Calculations with PET-MAD-S 1.6+D3(BJ) in UPET supplied the elastic constant C12 and shear modulus shown for the 15 crystals of four elements in this table.

\begin{tabular}{lrrr}
\hline
crystal & structure & C12 (GPa) & shear modulus (GPa) \\
\hline
YSc2Al2N5 & R-3m & 125 & 146.9 \\
Sc3Ga3WO12 & R3 & 97 & 74.8 \\
LiZrAlPd & F-43m & 91 & 61.6 \\
CaAlAsO & P6\_3mc & 49 & 48.0 \\
Be2GaCuS4 & I-42m & 68 & 47.9 \\
Zn3Be2SeS4 & R3m & 56 & 41.1 \\
AlGa3In3P7 & R3m & 47 & 39.5 \\
Ga3SbAsP & P3m1 & 37 & 38.7 \\
GaCu2BSe4 & I-4 & 61 & 36.9 \\
Zn2Cd3HgSe6 & P3m1 & 41 & 17.4 \\
GaInTeSe & P-6m2 & 21 & 16.1 \\
CuBiSbCl & P3m1 & 24 & 15.4 \\
CdAg2SiTe4 & I-42m & 42 & 14.0 \\
MgCd4Te3Se2 & R3m & 32 & 13.3 \\
Cd3Hg2SeS4 & I-4m2 & 40 & 13.2 \\
\hline
\end{tabular}

Crystals with a higher shear modulus tend to have a higher elastic constant C12 as well, though the trend is not strict. Not every pair follows it, however. For GaInTeSe the shear modulus is 16.1 GPa and for Cd3Hg2SeS4 it is 13.2 GPa, so GaInTeSe has the higher shear modulus, but its elastic constant C12 of 21 GPa is lower than the 40 GPa found for Cd3Hg2SeS4. Ga3SbAsP is also an exception when set beside CdAg2SiTe4, because its shear modulus of 38.7 GPa is higher than the 14.0 GPa of CdAg2SiTe4 while its elastic constant C12 of 37 GPa is lower than the 42 GPa of CdAg2SiTe4. Averaged over the 4 crystals that contain aluminium, the shear modulus is 74.0 GPa, against 29.9 GPa for the rest.

Not all of the crystals listed here are necessarily accessible in practice, since calculations of this kind do not settle that question, and some exist only on paper.